## Data on crystals that contain tantalum: density, formation energy and volume per atom

Listed here are 7 crystals that contain tantalum together with their density, formation energy and volume per atom, which were computed with HSE06 using the unnamed code.

\begin{tabular}{lrrrr}
\hline
crystal & structure & density (g/cm³) & formation energy (eV/atom) & volume per atom (Å³) \\
\hline
TaNbN2 & Pmma & 11.97 & -1.238 & 10.5 \\
Ta5Nb3N8 & Amm2 & 12.83 & -1.230 & 10.5 \\
HfTa2NbN4 & Pmm2 & 13.06 & -1.281 & 11.0 \\
ScZrTaO6 & P4\_2nm & 6.29 & -3.402 & 12.1 \\
TaAlN & P4/nmm & 9.21 & -0.641 & 13.3 \\
Ta2O5 & Cmmm & 7.63 & -2.937 & 13.7 \\
SrTa2O6 & P-31m & 6.95 & -3.112 & 14.5 \\
\hline
\end{tabular}

The formation energy ranges from -3.402 eV/atom for ScZrTaO6 up to -0.641 eV/atom for TaAlN. In general, a higher density goes along with a higher formation energy in this set.

The tendency does not hold for every pair. HfTa2NbN4 has the higher density (13.06 g/cm³ against 9.21 g/cm³ for TaAlN), yet its formation energy of -1.281 eV/atom is lower than that of TaAlN, at -0.641 eV/atom. A mean formation energy of -3.150 eV/atom is found for the 3 crystals that contain oxygen, against -1.097 eV/atom for all other entries.